## Crystals that contain caesium: calculated effective electron mass, minimum direct gap and effective hole mass

This memo reports the effective electron mass, minimum direct gap and effective hole mass of 7 crystals that contain caesium. All values were calculated with LAK using VASP. Prior to these calculations, all structures were relaxed with PBEsol.

```
crystal             electron mass (mₑ)  minimum direct gap (eV)  hole mass (mₑ)
Cs3I2Br (P4/mmm)                 0.497                     4.56           1.099
CsKIBr (P4mm)                    0.371                     4.43           1.417
Cs2CdPbBr6 (Fm-3m)               0.291                     3.40           0.561
Cs3Sb2Cl9 (P321)                 0.932                     2.70           0.828
Cs2Pb2I3Br3 (Cmmm)               0.190                     1.92           0.190
Cs2Pt3Se2S2 (Fmm2)               0.927                     1.88           0.992
Cs2Ge2I3Br3 (Cm)                 0.087                     0.52           0.048
```

A tendency is apparent: where the minimum direct gap is larger, the effective hole mass is usually larger as well. This does not hold for Cs2CdPbBr6 and Cs2Pt3Se2S2. The minimum direct gap is 3.40 eV for Cs2CdPbBr6 and 1.88 eV for Cs2Pt3Se2S2, whereas the effective hole mass is 0.561 mₑ for Cs2CdPbBr6 and 0.992 mₑ for Cs2Pt3Se2S2, so that the effective hole mass of Cs2CdPbBr6 is smaller. The largest minimum direct gap in the table belongs to Cs3I2Br (4.56 eV). The smallest belongs to Cs2Ge2I3Br3 (0.52 eV).